A table of crystals of the WC type and their Fermi velocity and lattice parameter a

This table collects 7 crystals of the WC type together with their Fermi velocity and lattice parameter a. The values come from calculations with BLYP, run in SIESTA. The mean atomic mass only depends on which atoms are in the formula, so it is not part of the calculated results.

| crystal | mean atomic mass (u) | mean Fermi velocity (×10⁵ m/s) | a (Å) |
|---|---|---|---|
| VN | 32.47 | 2.2 | 2.78 |
| MoN | 54.98 | 5.6 | 2.92 |
| WC | 97.93 | 5.1 | 2.96 |
| MoC | 53.98 | 5.3 | 2.96 |
| TaC | 96.48 | 3.6 | 3.09 |
| HfN | 96.25 | 3.1 | 3.14 |
| MoP | 63.46 | 5.4 | 3.32 |

The highest Fermi velocity belongs to MoN (5.6 ×10⁵ m/s), and the lowest to VN (2.2 ×10⁵ m/s). For this set of crystals, there is no clear link between the lattice parameter a and the Fermi velocity. We can split the table into two groups: 3 crystals that contain molybdenum, with a mean Fermi velocity of 5.4 ×10⁵ m/s, and the rest, with a mean of 3.5 ×10⁵ m/s.